## Table of crystals that contain tin with their maximum zone-centre phonon frequency without LO shift, elastic constant C12 and longitudinal speed of sound

The following table collects calculated maximum zone-centre phonon frequency without LO shift, elastic constant C12 and longitudinal speed of sound for 6 crystals that contain tin. We obtain them with GFN1-xTB in tblite.

```
crystal          max. phonon at Γ, no LO shift (cm⁻¹)  C12 (GPa)  longitudinal speed of sound (km/s)
Si6GeSn (R3m)                                     453         61                                 6.4
Si6SnPb (P-42m)                                   426         58                                 5.2
SiSn2 (P3m1)                                      352         54                                 4.1
Ge7Sn (P-43m)                                     230         54                                 4.6
Si8GeSn (R3m)                                     466         52                                 6.5
Si2GeSn3 (P3m1)                                   393         52                                 4.5
```

Of all entries, Si8GeSn has the highest longitudinal speed of sound, at 6.5 km/s, and SiSn2 the lowest longitudinal speed of sound, at 4.1 km/s. When we move to crystals whose longitudinal speed of sound is higher, the maximum zone-centre phonon frequency without LO shift mostly becomes higher too. Compare Ge7Sn with SiSn2: the longitudinal speed of sound is 4.6 km/s for Ge7Sn and 4.1 km/s for SiSn2, while the maximum zone-centre phonon frequency without LO shift is 230 cm⁻¹ and 352 cm⁻¹. So the crystal with the higher longitudinal speed of sound here has the lower maximum zone-centre phonon frequency without LO shift.